A table of films with (100) faces with their net spin moment per atom and density of states near the Fermi level

We calculated the net spin moment per atom and density of states near the Fermi level for 6 films with (100) faces with PW91 in SIESTA. The results are given in the table. Before these calculations, the crystal structures had been relaxed with PBEsol.

| crystal | crystal structure | film | net moment per atom (μB) | DOS within 0.2 eV of the Fermi level (states/eV per atom) |
|---|---|---|---|---|
| Sr2HfRuO6(100) | I4/m | 8.4 Å | 0.200 | 0.178 |
| VO2(100) | P4_2/mnm | 6.8 Å | 0.333 | 0.375 |
| KMnCoAs2(100) | I-4m2 | 3.8 Å | 0.929 | 0.489 |
| FeMoSi2(100) | P2_1 | 14.0 Å | 0.275 | 0.778 |
| Co6Pd(100) | C2/m | 11.7 Å | 1.523 | 1.153 |
| FeNi3(100) | I4/mmm | 3.5 Å | 1.281 | 1.169 |

The density of states near the Fermi level was highest for FeNi3(100) and lowest for Sr2HfRuO6(100), with values of 1.169 states/eV per atom and 0.178 states/eV per atom. The table showed a tendency for the net spin moment per atom to be larger in crystals whose density of states near the Fermi level was higher. For FeMoSi2(100) compared with VO2(100), the tendency was reversed. The density of states near the Fermi level was 0.778 states/eV per atom against 0.375 states/eV per atom, while the net spin moment per atom was 0.275 μB against 0.333 μB, so FeMoSi2(100) had the higher density of states near the Fermi level and still the smaller net spin moment per atom.